### A table of ionisation energy and band gap for films that contain phosphorus

For 14 films that contain phosphorus, the ionisation energy and band gap were computed with r2SCAN+D3(BJ). The program used was GPAW 26.7.0. The table summarises the results. These calculations start from crystal structures that had been relaxed with PBE.

| crystal | crystal structure | film | ionisation energy (eV) | band gap (eV) |
|---|---|---|---|---|
| AlB2AsP2(11-20) | P3m1 | 8.7 Å | 5.328 | 0.75 |
| Al3AsP2(100) | Pmn2_1 | 5.9 Å | 5.708 | 0.62 |
| AlGaTlP3(010) | Imm2 | 4.0 Å | 5.498 | 1.63 |
| Ga4SbAsP2(11-20) | – | 8 Å, As at the surface | 5.406 | 1.50 |
| Al2GaP2N(100) | I-4m2 | 7.3 Å | 5.200 | 1.26 |
| Al3Ga2As3P2(100) | Imm2 | 8.0 Å | 5.647 | 1.54 |
| Ga4BiSbP2(11-20) | – | 8 Å, Bi at the surface | 4.863 | 1.20 |
| ZnGeP2(110) | I-42d | 3.9 Å | 5.946 | 1.52 |
| GaInAsP(11-20) | P3m1 | 4.1 Å | 5.790 | 2.16 |
| Al2GaP3(100) | I-4m2 | 7.8 Å | 5.926 | 1.69 |
| B6P(0001) | R-3m | 7.9 Å | 5.735 | 1.47 |
| Al5Ga5As6P4(11-20) | – | 10 Å, P at the surface | 5.545 | 1.15 |
| Ga3Sb2P(100) | I-4m2 | 6.3 Å | 4.819 | 0.15 |
| Na2InCuP2(001) | – | 7 Å, Na at the surface | 2.252 | 0.46 |

Broadly speaking, the band gap increases with the ionisation energy in this set, so that a higher ionisation energy generally means a larger band gap. Not every crystal fits this picture. For Al3AsP2(100) the ionisation energy is 5.708 eV, which is higher than the 5.406 eV of Ga4SbAsP2(11-20), but for Ga4SbAsP2(11-20) the band gap is 1.50 eV, and that of Al3AsP2(100), 0.62 eV, is smaller.

B6P(0001) and AlGaTlP3(010) likewise do not follow the pattern. Of the two, B6P(0001) has the higher ionisation energy (5.735 eV, compared with 5.498 eV for AlGaTlP3(010)). Its band gap, however, is smaller, with 1.47 eV for B6P(0001) and 1.63 eV for AlGaTlP3(010). The crystals Al3AsP2(100) and GaInAsP(11-20) agree closely in ionisation energy (5.708 eV against 5.790 eV) but differ markedly in band gap (0.62 eV against 2.16 eV).